Density and volume per atom computed for elemental crystals

Below you will find 12 elemental crystals, each with its density and volume per atom as calculated in CP2K with optB88-vdW.

```
crystal  structure  density (g/cm³)  volume per atom (Å³)
Hf             hcp           13.246                 22.37
Nb           Fd-3m            8.086                 19.08
Ta           Fd-3m           15.995                 18.79
V              bcc            6.337                 13.35
Zr             hcp            6.469                 23.42
Al             fcc            2.692                 16.64
Hf             fcc           13.264                 22.35
Si         diamond            2.289                 20.38
Ba             bcc            3.689                 61.81
Pd        P6_3/mmc           11.429                 15.46
Hf             bcc           13.404                 22.11
Ta             bcc           16.536                 18.17
```

Ba has the largest volume per atom in the table, at 61.81 Å³. The smallest volume per atom belongs to V, at 13.35 Å³. The volume per atom does not follow the density in any obvious way in this set. Density is the mean atomic mass divided by the volume per atom. With mass in u and volume in Å³, multiply by 1.6605 to get g/cm³.